Formation energy and mean nearest-neighbour distance of crystals that contain nickel

Here are 9 crystals that contain nickel with their formation energy and mean nearest-neighbour distance. The values come from PBEsol calculations run in VASP 6.6.1.

| crystal | structure | formation energy (eV/atom) | mean nearest-neighbour distance (Å) |
|---|---|---|---|
| Fe4Co2NiPd | Pmma | 0.041 | 2.49 |
| Ni3PtSi8 | Pm-3m | -0.446 | 2.36 |
| Ni4Si3Ge | Pm | -0.530 | 2.28 |
| LaScNiO4 | I4mm | -2.541 | 1.98 |
| Ni5CuO8 | F-43m | -0.881 | 1.91 |
| InCo3NiCu3 | P-6m2 | 0.163 | 2.48 |
| Mn3Ni3Ge2 | R-3m | -0.147 | 2.42 |
| Zn3GaNi3Pb | Amm2 | 0.015 | 2.51 |
| NiPtGe3 | P3m1 | -0.182 | 2.47 |

The formation energy runs from -2.541 eV/atom for LaScNiO4 up to 0.163 eV/atom for InCo3NiCu3. Crystals with a larger mean nearest-neighbour distance mostly have a higher formation energy as well, though not in every case. Zn3GaNi3Pb and InCo3NiCu3 go against this. Zn3GaNi3Pb has the larger mean nearest-neighbour distance of the two (2.51 Å against 2.48 Å), yet its formation energy is lower: 0.015 eV/atom against 0.163 eV/atom.